The unnamed code was used with r2SCAN to calculate the distance to the site's neighbours, maximum gap near the Fermi level and change in volume per atom of the 8 point defects in crystals that contain zinc tabulated below.

```
crystal	crystal structure	defect	mean distance to neighbours (Å)	max. gap near the Fermi level (eV)	change in volume (%)
Cu2ZnSnSe4	I-42m	Y-doped, cell of 32 atoms	2.706	0.28	1.006
Cu2ZnSnS4	I-4	Lu-doped, cell of 32 atoms	2.531	0.64	0.633
ZnSiP2	I-42d	Ge-doped, cell of 32 atoms	2.322	1.55	0.631
MgZn2O3	P3m1	Ga-doped, cell of 48 atoms	1.882	1.35	0.598
ZnTe	zinc blende	Co-doped, cell of 54 atoms	2.604	1.01	-0.236
Mg2ZnCdO4	P3m1	N-doped, cell of 32 atoms	2.012	1.35	-0.297
ZnSnSb2	I-42d	Al-doped, cell of 40 atoms	2.684	0.31	-1.171
Zn2SiO4	I-42d	B-doped, cell of 42 atoms	1.515	3.21	-2.825
```

Of the crystals listed, Y-doped Cu2ZnSnSe4 has the smallest maximum gap near the Fermi level (0.28 eV) and B-doped Zn2SiO4 the largest (3.21 eV). In most cases, the entries with a larger maximum gap near the Fermi level are those with a smaller distance to the site's neighbours.

One counter-example is Ge-doped ZnSiP2, whose maximum gap near the Fermi level of 1.55 eV is larger than the 1.35 eV of Ga-doped MgZn2O3. Even so, its distance to the site's neighbours is larger, at 2.322 Å compared with 1.882 Å. Averaged over the 3 entries that contain tin, the maximum gap near the Fermi level is 0.41 eV, compared with 1.69 eV for the rest.